### Crystals of two elements: formation energy and Fermi velocity

Calculations with WC in SIESTA supplied the formation energy and Fermi velocity for the 20 crystals of two elements listed here. Mean atomic masses follow from the chemical formulas and are therefore not computed quantities.

```
crystal               formation energy (eV/atom)  mean atomic mass (u)  mean Fermi velocity (×10⁵ m/s)
HfSn (CsCl type)                           -0.11                   149                             3.6
LaTe (rock salt)                           -1.60                   133                             6.8
AlNi (CsCl type)                           -0.68                    43                             7.4
TiZn3 (Cu3Au type)                         -0.20                    61                             3.7
Zn2Pb (antifluorite)                        0.48                   113                            10.8
CoCu (WC type)                              0.16                    61                             3.1
SiC (rock salt)                             0.43                    20                             5.2
FeNi3 (Pmmm)                               -0.06                    58                             2.7
AuPt3 (Cu3Au type)                          0.06                   196                             4.1
VZn3 (Cu3Au type)                          -0.07                    62                             3.8
RbO (rock salt)                            -0.60                    51                             1.4
HfAu2 (I4/mmm)                             -0.60                   191                             3.1
HgTe (P6_3/mmc)                            -0.03                   164                             3.7
TaAl (WC type)                             -0.17                   104                             6.0
ZnAg3 (Cu3Au type)                         -0.04                    97                            12.2
MoP (NiAs type)                            -0.69                    63                             5.9
MnZn3 (Cu3Au type)                         -0.05                    63                             5.1
NaS (CsCl type)                            -0.63                    28                             5.1
AgMo3 (Cu3Au type)                          0.40                    99                             6.3
HfB (rock salt)                            -0.50                    95                             6.9
```

In this table, the mean atomic mass and the formation energy show no clear relation to each other. The formation energy ranges from -1.60 eV/atom for LaTe to 0.48 eV/atom for Zn2Pb.